Computed maximum gap near the Fermi level, change in volume per atom and distance to the site's neighbours for fluorine-doped crystals

The table below lists 10 fluorine-doped crystals with their maximum gap near the Fermi level, change in volume per atom and distance to the site's neighbours, all calculated with PBEsol in VASP 6.6.1.

| crystal | crystal structure | defect | max. gap near the Fermi level (eV) | change in volume (%) | mean distance to neighbours (Å) |
|---|---|---|---|---|---|
| ZnHgSeSO8 | Pm | F-doped, cell of 24 atoms | 1.60 | 4.13 | 2.21 |
| LiGaO2 | R-3m | F-doped, cell of 28 atoms | 3.40 | 3.75 | 2.18 |
| Li3ClO | Pm-3m | F-doped, cell of 40 atoms | 4.47 | 3.32 | 2.05 |
| Mg2ZnO3 | I4/mmm | F-doped, cell of 30 atoms | 2.18 | 2.87 | 2.24 |
| MgZnO2 | P4/mmm | F-doped, cell of 32 atoms | 1.20 | 2.72 | 2.24 |
| BN | zinc blende | F-doped, cell of 32 atoms | 2.60 | 2.58 | 1.85 |
| Si3SnO8 | Cmmm | F-doped, cell of 48 atoms | 2.99 | 2.28 | 2.07 |
| ScZnGaO4 | R3m | F-doped, cell of 28 atoms | 2.08 | 2.28 | 2.27 |
| MgZnCdO3 | P3m1 | F-doped, cell of 24 atoms | 0.67 | 2.08 | 2.33 |
| GaInO3 | R32 | F-doped, cell of 40 atoms | 1.35 | 1.73 | 2.14 |

F-doped Li3ClO has the largest maximum gap near the Fermi level in the table at 4.47 eV, and F-doped MgZnCdO3 the smallest maximum gap near the Fermi level at 0.67 eV. There is a tendency for the maximum gap near the Fermi level to be smaller where the distance to the site's neighbours is larger. F-doped Mg2ZnO3 and F-doped GaInO3 go against this: the distance to the site's neighbours of F-doped Mg2ZnO3 is larger (2.24 Å against 2.14 Å), yet its maximum gap near the Fermi level is larger (2.18 eV against 1.35 eV). For the 5 crystals that contain zinc, the mean maximum gap near the Fermi level comes to 1.55 eV, compared with 2.96 eV for all other entries.